## Computed formation energy, minimum optical phonon frequency and maximum zone-centre phonon frequency without LO shift for crystals of space group P4/mmm

Below are 13 crystals of space group P4/mmm with their formation energy, minimum optical phonon frequency and maximum zone-centre phonon frequency without LO shift. The values come from calculations with MACE-MPA-0, run in MACE 0.3.16. The mean atomic mass needs no calculation. The formula alone fixes it.

| crystal | mean atomic mass (u) | formation energy (eV/atom) | min. optical phonon at Γ (cm⁻¹) | max. phonon at Γ, no LO shift (cm⁻¹) |
|---|---|---|---|---|
| LaIn2Sn | 121.8 | -0.55 | 31 | 134 |
| MnFe3N | 47.3 | -0.10 | 134 | 629 |
| Sc2CoSn | 66.9 | -0.47 | 86 | 221 |
| Hf3SnPb2O9 | 80.8 | -2.67 | -138 | 746 |
| SrTi2SnSe6 | 77.6 | -0.92 | -112 | 219 |
| Rb2PdCl4 | 59.9 | -1.50 | 58 | 313 |
| SrNb2PbO6 | 57.7 | -2.50 | 24 | 535 |
| Nb2CoRu | 86.5 | -0.11 | -26 | 207 |
| Sr2Ir2O5 | 71.1 | -1.60 | -190 | 757 |
| Ti2AlPt | 79.4 | -0.61 | 102 | 291 |
| ZrHfSn2O6 | 60.3 | -2.50 | -175 | 745 |
| La2TiRuO6 | 52.3 | -2.76 | -126 | 663 |
| AlNi2Si | 43.1 | -0.51 | 120 | 339 |

Crystals with a higher minimum optical phonon frequency mostly have a higher formation energy too. This does not hold for Ti2AlPt and Nb2CoRu. Ti2AlPt has the higher minimum optical phonon frequency of the two, 102 cm⁻¹ against -26 cm⁻¹. Its formation energy of -0.61 eV/atom is lower than the -0.11 eV/atom of Nb2CoRu. La2TiRuO6 against Sr2Ir2O5 is a further exception. For La2TiRuO6 the minimum optical phonon frequency is -126 cm⁻¹, for Sr2Ir2O5 it is -190 cm⁻¹, so La2TiRuO6 has the higher minimum optical phonon frequency. The formation energy of La2TiRuO6 is -2.76 eV/atom, which is lower than -1.60 eV/atom. The 5 crystals that contain oxygen have a mean minimum optical phonon frequency of -121 cm⁻¹. The rest average 49 cm⁻¹. The phonon table gives imaginary frequencies with a minus sign. A structure with such a frequency is not stable in this form. Not all of these crystals may be possible to make. The calculations do not show this. Some are known only on paper.